Listed below are the degree of spin polarisation near the Fermi level, net spin moment per atom and density of states near the Fermi level of 7 crystals that contain iron, as calculated with r2SCAN in GPAW 26.7.0. All calculations start from structures relaxed beforehand with PBEsol. The mean atomic mass in the table is not a calculated result. It follows directly from the formula.

```
crystal,degree of spin polarisation (%),net moment per atom (μB),DOS within 0.2 eV of the Fermi level (states/eV per atom),mean atomic mass (u)
BaYFeCuO5 (P4mm),19.78,0.5,0.118,47.3
Fe5Co2NiPt2 (P4/mmm),55.05,2.0,0.591,84.6
Mn2FeSb (F-43m),40.30,1.9,0.929,71.9
FePdB (Ima2),51.92,0.9,0.402,57.7
FeGe2 (I4/mcm),3.72,0.5,0.362,67.0
FeRu2Sn (Heusler),22.78,1.1,0.507,94.2
Ga2Fe4Co (R-3m),38.77,1.5,0.617,60.3
```

Looking at the degree of spin polarisation near the Fermi level column, the values range from 3.72 % for FeGe2 up to 55.05 % for Fe5Co2NiPt2. Crystals with a larger net spin moment per atom mostly have a higher degree of spin polarisation near the Fermi level as well. An exception: Ga2Fe4Co has a net spin moment per atom of 1.5 μB and FePdB one of 0.9 μB, so the net spin moment per atom of Ga2Fe4Co is larger. Even so, the degree of spin polarisation near the Fermi level of Ga2Fe4Co (38.77 %) is lower than that of FePdB (51.92 %).